The table lists the minimum direct gaps of 15 crystals that contain aluminium, calculated with PBE0 in VASP. Structures: relaxed with PBEsol before these calculations. Mean atomic mass is taken from the formula, not from the calculations.

\begin{tabular}{lrr}
\hline
crystal & minimum direct gap (eV) & mean atomic mass (u) \\
\hline
LaSc2AlO6 (R3) & 6.7 & 35.2 \\
InAlSb2 (P-4m2) & 1.9 & 96.3 \\
AlAgO2 (P6\_3/mmc) & 4.9 & 41.7 \\
YAlO3 (P3m1) & 5.5 & 32.8 \\
Sc2AlGaN4 (I-4) & 4.9 & 30.3 \\
Al4SbAs3 (P3m1) & 2.1 & 56.8 \\
AlSb (wurtzite) & 2.3 & 74.4 \\
AlIn4Sb5 (R3m) & 1.1 & 109.5 \\
NaAlO2 (P6\_3/mmc) & 3.9 & 20.5 \\
AlIn4P5 (R3m) & 2.4 & 64.1 \\
Al2In5As6N (Imm2) & 1.0 & 78.0 \\
AlGa3In2P6 (P3m1) & 2.2 & 54.3 \\
YAlN2 (P3m1) & 4.3 & 36.0 \\
ScAl2N3 (P3m1) & 5.0 & 23.5 \\
Al3GaAs2P2 (R3m) & 3.2 & 45.3 \\
\hline
\end{tabular}

In most cases, the minimum direct gap is smaller where the mean atomic mass is higher. LaSc2AlO6 has a higher mean atomic mass than NaAlO2 (35.2 u against 20.5 u). Its minimum direct gap is nevertheless larger: 6.7 eV against 3.9 eV. The largest minimum direct gap belongs to LaSc2AlO6, at 6.7 eV. The smallest minimum direct gap belongs to Al2In5As6N, at 1.0 eV. The 3 crystals that contain scandium have a mean minimum direct gap of 5.5 eV, the others one of 2.9 eV.